For 16 crystals that contain oxygen, the table gives Debye temperature and elastic constant C12 as calculated with SevenNet-l3i5 in SevenNet. The mean atomic mass needs no calculation of the crystal, since the formula fixes it.

```
crystal,structure,mean atomic mass (u),elastic Debye temperature (K),C12 (GPa)
BaSiO3,cubic perovskite,42.7,598.8,170.19
AlGaO3,cubic perovskite,28.9,479.5,153.56
Ti2RuBiO6,R3,50.2,335.6,145.55
ZnCdGeSnO6,R3,46.5,365.9,138.42
La2LuYO6,P3m1,63.8,252.1,136.45
ScZnInO4,R3m,41.3,439.7,132.86
La2O3,P-3m1,65.2,290.8,115.92
LuGaO3,P6_3cm,58.5,453.3,110.86
BaZr2PbO6,P4/mmm,62.3,449.2,83.44
LuNbSi2O8,I-4m2,37.7,598.0,83.14
AlGa3Cu4O8,P-3m1,38.6,477.6,79.75
BaSnO3,cubic perovskite,60.8,487.9,78.63
Gd8Se3SO8,P-3m1,82.7,323.1,75.79
NaYSn2O6,P4/mmm,44.5,517.9,73.63
LiBiO3,R-3,52.8,224.5,73.25
Li2SnTeO6,R3,35.6,567.1,59.70
```

In this table the elastic constant C12 and the mean atomic mass show no clear relation. At the top of the range, BaSiO3 reaches an elastic constant C12 of 170.19 GPa. At the bottom stands Li2SnTeO6 with 59.70 GPa.